**Maximum shift of a host atom, maximum gap near the Fermi level and outward shift of the neighbours for point defects in crystals that contain phosphorus**

This data set lists the maximum shift of a host atom, maximum gap near the Fermi level and outward shift of the neighbours of 14 point defects in crystals that contain phosphorus. All values were calculated with r2SCAN in VASP 6.6.1.

```
crystal     crystal structure                                               defect  max. shift of a host atom (Å)  max. gap near the Fermi level (eV)  mean outward shift of neighbours (Å)
Al4SbP3                    Cm     P-on-Al antisite (site 4 of 4), cell of 32 atoms                          0.146                                0.54                                 0.065
Al2BP3                   P3m1           Al vacancy (site 1 of 2), cell of 23 atoms                          0.209                                0.95                                -0.074
Al3GaAs2P2                 Pm     P-on-Al antisite (site 3 of 3), cell of 32 atoms                          0.117                                0.72                                 0.060
Ga5As4P                    Cm           As vacancy (site 1 of 4), cell of 29 atoms                          0.723                                0.50                                -0.206
GaP                      R-3m                          P vacancy, cell of 27 atoms                          0.334                                0.73                                -0.158
GaBP2                     R3m                    P-on-B antisite, cell of 28 atoms                          0.375                                0.60                                 0.271
Al3Sb2P                  Imm2                   P-on-Sb antisite, cell of 30 atoms                          0.226                                1.25                                -0.213
Mg3P2                   P-3m1           Mg vacancy (4-fold site), cell of 29 atoms                          0.310                                1.76                                 0.096
In4AsP3                 I-42m                         As vacancy, cell of 31 atoms                          0.229                                0.65                                -0.221
GaAlP2                   P3m1  P vacancy (next to 1 Al and 3 Ga), cell of 35 atoms                          0.188                                1.01                                -0.158
In6AsP5                  C222            P vacancy (site 1 of 3), cell of 23 atoms                          0.650                                0.31                                -0.151
AlInSbP                  Pmm2                  Al-on-In antisite, cell of 32 atoms                          0.143                                0.62                                -0.138
AlIn4AsP4                 R3m    Al-on-In antisite (site 3 of 4), cell of 30 atoms                          0.170                                1.01                                -0.144
KPH2SO3                    Cm                          H vacancy, cell of 31 atoms                          0.372                                4.96                                 0.238
```

Of the crystals listed, the As vacancy in In4AsP3 has the smallest outward shift of the neighbours (-0.221 Å) and the P-on-B antisite in GaBP2 the largest (0.271 Å). There is no discernible trend connecting maximum gap near the Fermi level with outward shift of the neighbours in this set.

The P-on-Al antisite in Al3GaAs2P2 and the P vacancy in GaP have nearly the same maximum gap near the Fermi level (0.72 eV and 0.73 eV) but clearly different values of outward shift of the neighbours (0.060 Å and -0.158 Å). Averaged over the 4 entries that contain indium, the outward shift of the neighbours is -0.164 Å, compared with -0.008 Å for the rest.